# Calculated distance to the site's neighbours and substitution energy for point defects in crystals that contain tellurium

For 8 point defects in crystals that contain tellurium, the distance to the site's neighbours and substitution energy given here were computed with PBEsol, using the unnamed code.

```
crystal     crystal structure                                                                 defect  mean distance to neighbours (Å)  substitution energy (eV)
CuPb2TeO6                I4/m                                              N-doped, cell of 50 atoms                            1.988                       4.4
WTeSe                       –                                      As-doped, sheet, cell of 36 atoms                            2.564                       1.7
ZnTe              zinc blende                                             Pd-doped, cell of 32 atoms                            2.605                       1.5
Re3MoTe4S4                R3m                                             Al-doped, cell of 48 atoms                            2.384                       1.4
InTe                        –                                      Hg-doped, sheet, cell of 36 atoms                            2.798                       1.0
HgTe                   P3_221  Sb-doped, +2.25% biaxial strain in the (0001) plane, cell of 24 atoms                            2.711                       0.6
MnCdTe2                    Cm                                             Br-doped, cell of 32 atoms                            2.806                       0.3
InCdSbTe                  R3m                                             Bi-doped, cell of 28 atoms                            2.868                       0.3
```

The largest distance to the site's neighbours in the set belongs to Bi-doped InCdSbTe (2.868 Å), and the smallest belongs to N-doped CuPb2TeO6 (1.988 Å). There is a broad tendency for the substitution energy to move opposite to the distance to the site's neighbours, so that a larger distance to the site's neighbours mostly comes with a lower substitution energy. Among the crystals that break the pattern are As-doped WTeSe and Al-doped Re3MoTe4S4, where a larger distance to the site's neighbours for As-doped WTeSe (2.564 Å against 2.384 Å) goes with a higher substitution energy (1.7 eV against 1.4 eV). Defects here carry no charge, and their energies are taken relative to the pure elements with which atoms are exchanged.